## Films that contain hafnium: ionisation energy, band gap, surface energy and electron affinity

This table collects 6 films that contain hafnium together with their ionisation energy, band gap, surface energy and electron affinity. The values come from calculations with HSE06, run in the unnamed plane-wave code.

```json
[
  {"crystal": "HfCu2Se3(110)", "crystal structure": "C2/m", "film": "11.2 Å", "ionisation energy (eV)": 5.955, "band gap (eV)": 1.7, "surface energy (J/m²)": 0.47, "electron affinity (eV)": 4.23},
  {"crystal": "Hf2CN4(11-20)", "crystal structure": "P-3m1", "film": "7.0 Å", "ionisation energy (eV)": 5.668, "band gap (eV)": 3.1, "surface energy (J/m²)": 1.38, "electron affinity (eV)": 2.56},
  {"crystal": "ScHfTaO6(100)", "crystal structure": "P4_2nm", "film": "7.2 Å", "ionisation energy (eV)": 8.716, "band gap (eV)": 5.1, "surface energy (J/m²)": 1.26, "electron affinity (eV)": 3.66},
  {"crystal": "HfGeO4(101)", "crystal structure": "I4_1/a", "film": "8.8 Å", "ionisation energy (eV)": 7.223, "band gap (eV)": 5.0, "surface energy (J/m²)": 1.65, "electron affinity (eV)": 2.21},
  {"crystal": "Ba2HfSe4(100)", "crystal structure": "I4/mmm", "film": "10.2 Å", "ionisation energy (eV)": 4.995, "band gap (eV)": 2.0, "surface energy (J/m²)": 0.34, "electron affinity (eV)": 3.01},
  {"crystal": "HfO2(110)", "crystal structure": "Pca2_1", "film": "3.6 Å", "ionisation energy (eV)": 7.370, "band gap (eV)": 5.6, "surface energy (J/m²)": 1.22, "electron affinity (eV)": 1.74}
]
```

The ionisation energy runs from 4.995 eV for Ba2HfSe4(100) up to 8.716 eV for ScHfTaO6(100). There is a tendency here: a larger band gap usually goes along with a higher ionisation energy.

Here is one case that does not fit: the band gap is 3.1 eV for Hf2CN4(11-20) and 1.7 eV for HfCu2Se3(110), while the ionisation energy is 5.668 eV for Hf2CN4(11-20) and 5.955 eV for HfCu2Se3(110), so Hf2CN4(11-20) has the lower ionisation energy of the two. We can split the table into two groups: 3 crystals that contain oxygen, with a mean ionisation energy of 7.770 eV, and the rest, with a mean of 5.539 eV.